Exercise: basal-plane lattice thermal conductivity at 300 K, elastic constant C11 and minimum optical phonon frequency for crystals of space group I-42m

The basal-plane lattice thermal conductivity at 300 K, elastic constant C11 and minimum optical phonon frequency of 7 crystals of space group I-42m were calculated with PBEsol. The program was the unnamed code. The results are in the table.

\begin{tabular}{lrrr}
\hline
crystal & basal-plane lattice thermal conductivity at 300 K (W/(m K)) & C11 (GPa) & min. optical phonon at Γ (cm⁻¹) \\
\hline
Cu2AgPSe4 & 1 & 92.7 & 17 \\
Cu2AgAsSe4 & 2 & 85.7 & 27 \\
Cu2AgSbSe4 & 2 & 79.2 & 33 \\
ZnCu2GeTe4 & 11 & 77.1 & 51 \\
MgCu2GeTe4 & 6 & 68.7 & 42 \\
AlAgHg2Te4 & 1 & 59.2 & 25 \\
InAgHg2Te4 & 2 & 54.5 & 25 \\
\hline
\end{tabular}

Compare the basal-plane lattice thermal conductivity at 300 K with the elastic constant C11. No clear pattern appears.